Listed are 13 crystals of space group Imm2 together with their volume per atom, net spin moment per atom and formation energy. The numbers come from calculations with PBE, run in VASP.

| crystal | volume per atom (Å³) | net moment per atom (μB) | formation energy (eV/atom) |
|---|---|---|---|
| MnGe3Se2S2 | 20.78 | 0.6 | −0.25 |
| Sr2RhS2O2 | 18.70 | 0.1 | −1.47 |
| YV5Al7 | 16.42 | 0.0 | −0.23 |
| TiAl2Cu | 15.13 | 0.1 | −0.18 |
| LuAl7Fe5 | 14.25 | 0.6 | −0.40 |
| LuVAl6Fe5 | 14.07 | 0.5 | −0.35 |
| Nb6Mn3Ni3C2 | 13.26 | 0.0 | −0.29 |
| CoCu3Ag | 13.01 | 0.3 | 0.21 |
| YFe11Mo | 12.95 | 1.6 | −0.02 |
| BaCaRu2O6 | 12.61 | 0.4 | −1.75 |
| LuMnFe11 | 12.54 | 1.5 | −0.02 |
| MgCr4FeO8 | 10.55 | 0.3 | −1.98 |
| Co2IrW2B5 | 10.06 | 0.1 | −0.24 |

Averaged over the 5 crystals that contain iron, the net spin moment per atom is 0.9 μB, compared with 0.2 μB for the rest. The volume per atom does not appear to depend in any clear way on the net spin moment per atom for these crystals.